For 13 crystals that contain oxygen, the table gives the minimum direct gap and effective electron mass as calculated with PW91 in VASP 6.6.1. Prior to these calculations, the structures were relaxed with PBEsol. Unlike the other columns, the mean atomic mass follows directly from the formula.

| crystal | structure | mean atomic mass (u) | minimum direct gap (eV) | electron mass (mₑ) |
|---|---|---|---|---|
| CuAuRe2O8 | I-4 | 63.4 | 0.80 | 1.005 |
| In2Au2S3O3 | C2 | 76.8 | 0.94 | 0.566 |
| InSbOF5 | C2/m | 43.4 | 1.02 | 0.388 |
| Ga2CuAuO4 | P-6m2 | 58.0 | 1.46 | 0.435 |
| La2YAlO6 | P4/mmm | 49.0 | 1.82 | 0.785 |
| MgZnSn2O6 | R3 | 42.3 | 2.17 | 0.246 |
| ZrSiO4 | P2_1 | 30.6 | 2.46 | 1.269 |
| BaTiO3 | R3m | 46.6 | 2.53 | 0.959 |
| AlInO3 | R32 | 38.0 | 2.94 | 0.272 |
| MgZnGe2O6 | R3 | 33.1 | 3.18 | 0.285 |
| CaSeO4 | P6_222 | 30.5 | 3.92 | 0.593 |
| PbSO4 | Pmn2_1 | 50.5 | 4.25 | 0.794 |
| SiO2 | C2/c | 20.0 | 5.76 | 0.550 |

Where the minimum direct gap is larger, the mean atomic mass is mostly lower. Compared with ZrSiO4, PbSO4 has the larger minimum direct gap (4.25 eV against 2.46 eV), yet its mean atomic mass is higher, at 50.5 u against 30.6 u. The mean minimum direct gap is 1.07 eV for the 3 crystals that contain gold and 3.00 eV for the others.